Here are 7 crystals that contain fluorine, each with its band gap, elastic constant C11, Poisson's ratio and electronic permittivity as calculated using PBE in VASP 6.6.1.

\begin{tabular}{lrrrrr}
\hline
crystal & structure & band gap (eV) & C11 (GPa) & Poisson's ratio & electronic relative permittivity \\
\hline
K2SiF6 & Fm-3m & 7.20 & 32 & 0.2984 & 1.9 \\
CaF2 & fluorite & 7.11 & 154 & 0.2905 & 2.3 \\
Na2LiAlF6 & Fm-3m & 6.57 & 94 & 0.2571 & 1.9 \\
LiScF4 & R-3m & 5.89 & 137 & 0.3351 & 2.5 \\
NaInF4 & R-3m & 3.96 & 105 & 0.3285 & 2.3 \\
KAgSiF6 & F-43m & 3.26 & 58 & 0.3841 & 2.0 \\
MgSc4ZnN4F4 & F-43m & 1.85 & 136 & 0.3129 & 4.8 \\
\hline
\end{tabular}

A higher elastic constant C11 tends to go with a higher electronic permittivity in this table. The trend is not without exceptions. The elastic constant C11 of CaF2 is higher than that of MgSc4ZnN4F4, 154 GPa compared with 136 GPa, but the electronic permittivity of CaF2 is lower: 2.3 against 4.8.